Crystals that contain sulfur: effective hole mass, shear modulus and minimum direct gap

The table lists effective hole mass, shear modulus and minimum direct gap for 11 crystals that contain sulfur, calculated with optB88-vdW in CP2K.

```
crystal     structure  hole mass (mₑ)  shear modulus (GPa)  minimum direct gap (eV)
Pb4TeSeS2          Pm           0.252                 14.3                      0.6
GeSb2Te2S2        R3m           0.288                 19.3                      0.6
La2CdS4        spinel           0.709                 17.7                      1.0
Hf2SnS6          C2/m           0.640                 22.8                      1.2
Ga2CdS4        spinel           0.744                 22.9                      1.2
WMo3S8           Imm2           0.770                 37.2                      1.5
CsBiS2           R-3m           0.868                 22.4                      1.5
Hf3SeS5            R3           0.695                 27.7                      1.6
HfSnS4          P-3m1           0.762                 24.7                      1.7
LaTlS2           R-3m           0.392                 23.1                      2.5
LiAlS2           R-3m           0.696                 48.5                      3.1
```

Crystals with a larger minimum direct gap mostly have a higher shear modulus as well. Against this tendency, the minimum direct gap of LaTlS2 exceeds that of WMo3S8 (2.5 eV against 1.5 eV), while its shear modulus is lower: 23.1 GPa against 37.2 GPa. Shear modulus ranges from 14.3 GPa for Pb4TeSeS2 to 48.5 GPa for LiAlS2.